Calculations with PBEsol in VASP gave the Poisson's ratio, shear modulus and longitudinal speed of sound of the 18 crystals that contain antimony in this table.

\begin{tabular}{lrrrr}
\hline
crystal & structure & Poisson's ratio & shear modulus (GPa) & longitudinal speed of sound (km/s) \\
\hline
BSb & zinc blende & 0.1819 & 85.8 & 5.995 \\
IrSbTe & P2\_13 & 0.2480 & 84.9 & 4.763 \\
Nb2FeRuSb2 & P-4m2 & 0.3157 & 77.4 & 5.663 \\
MnCo2Sb & Heusler & 0.3160 & 75.5 & 5.469 \\
YMg2SbC & P4/mmm & 0.1857 & 65.0 & 5.988 \\
YPdSb & half-Heusler & 0.2887 & 48.9 & 4.643 \\
GaCu6Sb & Pmm2 & 0.3426 & 47.1 & 4.659 \\
Al2GaSb2N & Cm & 0.2904 & 35.9 & 4.915 \\
Al3GaSbAs3 & Amm2 & 0.2669 & 35.6 & 5.149 \\
Al3SbAs2 & Imm2 & 0.2705 & 35.2 & 5.348 \\
GdSb & rock salt & 0.2597 & 35.2 & 3.710 \\
Al2InSbP2 & I-4m2 & 0.2794 & 34.8 & 5.375 \\
Al3InSbAs3 & Cm & 0.2774 & 32.9 & 4.927 \\
Al3GaSb2As2 & R3m & 0.2729 & 31.8 & 4.843 \\
BeSnSb2 & I-42d & 0.2521 & 30.8 & 4.081 \\
CaAuSb & P6\_3/mmc & 0.2918 & 28.6 & 3.484 \\
AlGaIn2Sb4 & I-42m & 0.2777 & 24.1 & 3.832 \\
CsMgSb & P4/nmm & 0.2356 & 12.5 & 2.880 \\
\hline
\end{tabular}

At 85.8 GPa, the shear modulus of BSb is the highest. At 12.5 GPa, that of CsMgSb is the lowest. Where the longitudinal speed of sound is higher, the shear modulus tends to be higher as well. Al2InSbP2 breaks this tendency: its longitudinal speed of sound is higher than that of IrSbTe (5.375 km/s against 4.763 km/s), yet its shear modulus is lower (34.8 GPa against 84.9 GPa). Compare Al3InSbAs3 with YPdSb as well. The longitudinal speed of sound of Al3InSbAs3 is higher (4.927 km/s versus 4.643 km/s), while its shear modulus is lower (32.9 GPa versus 48.9 GPa), which is another exception. IrSbTe and Al3GaSb2As2 have nearly the same longitudinal speed of sound (4.763 km/s and 4.843 km/s), but their shear modulus differs clearly: 84.9 GPa against 31.8 GPa. Whether all these crystals can be made is not shown by such calculations, and some of them exist only on paper.